# The ionisation energy, electron affinity and band gap of films that contain cadmium

For 8 films that contain cadmium, the table gives the ionisation energy, electron affinity and band gap as calculated with PBE+D3. The calculations were run in GPAW 26.7.0. Before these calculations, the structures had been relaxed with a different method, PBEsol.

| crystal | crystal structure | film | ionisation energy (eV) | electron affinity (eV) | band gap (eV) |
|---|---|---|---|---|---|
| CdO(110) | zinc blende | 9.0 Å | 5.659 | 5.13 | 0.5 |
| Cd2AsCl(11-20) | P3m1 | 6.6 Å | 5.233 | 4.22 | 1.0 |
| MgCdSe2(110) | I-42d | 17.0 Å | 6.012 | 4.15 | 1.9 |
| Cd3TeSeS(010) | Cm | 8.7 Å | 5.620 | 4.09 | 1.5 |
| CdZnS2(11-20) | P3m1 | 9.8 Å | 6.096 | 4.06 | 2.0 |
| Mg2ZnCdO4(11-20) | P3m1 | 6.6 Å | 5.770 | 4.00 | 1.8 |
| CdTe(110) | zinc blende | 11.5 Å | 5.216 | 3.86 | 1.4 |
| Cd2SnTeSe2(11-20) | P-3m1 | 4.2 Å | 5.255 | 3.85 | 1.4 |

The ionisation energy mostly follows the band gap, so that a larger band gap tends to come with a higher ionisation energy. CdO(110) and CdTe(110) are one counterexample. The band gap of CdTe(110) (1.4 eV) is larger than that of CdO(110) (0.5 eV), but the ionisation energy of CdTe(110) (5.216 eV) is lower than that of CdO(110) (5.659 eV). The largest band gap in the table belongs to CdZnS2(11-20) (2.0 eV), and the smallest to CdO(110) (0.5 eV).